The following data cover 11 films with (110) faces. Their surface energy, ionisation energy, electron affinity and minimum direct gap were calculated with PBEsol, using GPAW 26.7.0.

```
crystal           crystal structure    film  surface energy (J/m²)  ionisation energy (eV)  electron affinity (eV)  minimum direct gap (eV)
Na2HF(110)                   P4/mmm   7.0 Å                    0.2                    4.45                   0.702                     3.93
KF(110)                   rock salt   9.4 Å                    0.4                    5.63                   0.866                     4.76
CsCl(110)                 CsCl type   5.7 Å                    0.2                    5.48                   1.029                     4.45
RbCl(110)                 CsCl type   8.2 Å                    0.2                    5.46                   1.226                     4.23
Na3Li3I2Cl4(110)               P2/m  10.4 Å                    0.3                    5.84                   2.535                     3.31
CuBr(110)               zinc blende   4.0 Å                    0.1                    4.66                   3.225                     1.44
Ga3AsP2(110)                 Cmc2_1  11.4 Å                    0.7                    5.21                   3.879                     1.69
Ga2GeTe(110)                  I-42d   8.4 Å                    0.6                    4.63                   4.063                     0.92
GaAs(110)               zinc blende  18.1 Å                    0.7                    4.92                   4.120                     0.81
AgI(110)                  rock salt  12.7 Å                    0.3                    5.14                   4.415                     0.74
SnS2(110)                     I-42d  12.2 Å                    0.6                    6.48                   5.002                     1.48
```

At 4.76 eV, the minimum direct gap of KF(110) is the largest in the table. The minimum direct gap of AgI(110), at 0.74 eV, is the smallest. There is a general tendency for a larger minimum direct gap to be accompanied by a smaller electron affinity. The tendency does not hold for CsCl(110) and Na2HF(110). Here the crystal with the larger minimum direct gap, CsCl(110) (4.45 eV against 3.93 eV), has the larger electron affinity (1.029 eV against 0.702 eV). Of the crystals listed, 3 contain chlorine. Their mean minimum direct gap is 4.00 eV, compared with 1.97 eV for the others.